We calculate the substitution energy, distance to the site's neighbours and change in volume per atom of 8 point defects in crystals that contain thallium with PBE in VASP, and the table below gives the results.

```
crystal     crystal structure                                                              defect  substitution energy (eV)  mean distance to neighbours (Å)  change in volume (%)
AlTlF4                 I4/mcm                                          Si-doped, cell of 24 atoms                       3.5                             1.72                   9.8
TlBi2                  P6/mmm                                          Cd-doped, cell of 36 atoms                       0.2                             3.65                  −0.7
ZnGaTlO4                  R3m                                          Cl-doped, cell of 28 atoms                       2.3                             2.32                   4.9
InTlCu2Se4                I-4                                          Pt-doped, cell of 32 atoms                       1.0                             2.47                   1.1
NaTlO2                   R-3m                                          Cl-doped, cell of 28 atoms                       0.9                             2.72                   5.7
InTl                     R-3m                                          Pb-doped, cell of 32 atoms                      −0.1                             3.49                   0.3
Tl                        hcp  Pb-doped, −1% biaxial strain in the (0001) plane, cell of 36 atoms                       0.0                             3.53                  −0.1
LaTl3              Cu3Au type                                          Cd-doped, cell of 32 atoms                       0.1                             3.44                  −0.3
```

Of all entries, Si-doped AlTlF4 shows the highest substitution energy (3.5 eV) and Pb-doped InTl the lowest substitution energy (−0.1 eV). As a tendency, the table pairs a larger distance to the site's neighbours with a lower substitution energy. The tendency does not hold for Cd-doped TlBi2 and Pb-doped InTl. Although Cd-doped TlBi2 has the larger distance to the site's neighbours of the two, 3.65 Å against 3.49 Å, its substitution energy of 0.2 eV is higher than the −0.1 eV of Pb-doped InTl. The defects are neutral, and their energies refer to atoms exchanged with the pure elements.